Using SIESTA 5.4.2 with PBEsol, the volume per atom, effective hole mass and effective electron mass were calculated for 10 crystals that contain gallium, and the table below gives the values. Unlike the other columns, the mean atomic mass is not calculated but follows directly from the formula.

| crystal | structure | volume per atom (Å³) | hole mass (mₑ) | electron mass (mₑ) | mean atomic mass (u) |
|---|---|---|---|---|---|
| GaIn4As2P3 | I-4m2 | 25.76 | 0.067 | 0.03 | 77.2 |
| Ga5As4P | R3m | 22.64 | 0.092 | 0.04 | 67.9 |
| AlGa2InS6 | R3 | 19.02 | 0.609 | 0.10 | 47.4 |
| ZnGa4CdSe8 | C2 | 24.80 | 0.273 | 0.13 | 77.7 |
| AgGaS2 | I-42d | 21.36 | 0.371 | 0.14 | 60.4 |
| Ga4SeC2S | I-4 | 16.57 | 0.280 | 0.30 | 51.7 |
| ScGa3O6 | R3 | 10.33 | 1.880 | 0.31 | 35.0 |
| LuGaO3 | P6_3/mmc | 12.02 | 1.112 | 0.31 | 58.5 |
| Sc2GaInO6 | Cm | 11.89 | 2.173 | 0.45 | 37.0 |
| Sc2AlGa2N5 | C2/m | 10.07 | 0.568 | 0.47 | 32.6 |

- In most cases, a crystal with a larger volume per atom also has a higher mean atomic mass.
- Against this trend, AlGa2InS6 has a larger volume per atom than LuGaO3 (19.02 Å³ and 12.02 Å³), but a mean atomic mass that is lower, 47.4 u as opposed to 58.5 u.
- LuGaO3 and Sc2GaInO6 have nearly the same volume per atom, 12.02 Å³ and 11.89 Å³, but clearly different mean atomic mass, 58.5 u and 37.0 u.
- The 3 crystals that contain scandium have a mean volume per atom of 10.76 Å³, the others one of 20.31 Å³.